Crystals that contain magnesium: Young's modulus and transverse speed of sound

This entry collects 9 crystals that contain magnesium. For each one I list the Young's modulus and transverse speed of sound, calculated in the unnamed code at the PBEsol level.

```
crystal       structure  Young's modulus (GPa)  transverse speed of sound (km/s)
Mg2TaO3           P-3m1                    297                               3.9
MgBe3SeS3           R3m                     96                               3.6
MgIn4CdO8         F-43m                    137                               2.8
MgZn3Cd2O6           R3                     84                               2.3
Mg2ZnCd3O6           Cm                     75                               2.2
CaMgAlAgS4          I-4                     33                               2.0
Mg2ZnCdSe4         P3m1                     44                               1.9
MgAg2GeSe2S2       Fmm2                     43                               1.8
CaMgGaAgSe4         I-4                     25                               1.4
```

The Young's modulus and the transverse speed of sound tend to rise together in this table, although a few rows break the pattern. Compare MgIn4CdO8 and MgBe3SeS3. The Young's modulus of MgIn4CdO8 is higher (137 GPa against 96 GPa), and still its transverse speed of sound is lower (2.8 km/s against 3.6 km/s). I get the lowest Young's modulus for CaMgGaAgSe4 (25 GPa) and the highest Young's modulus for Mg2TaO3 (297 GPa). Averaged over the 4 crystals that contain oxygen, the Young's modulus is 148 GPa. For the rest it is 48 GPa. These calculations don't tell me whether all of these crystals can actually be made. Some exist only on paper.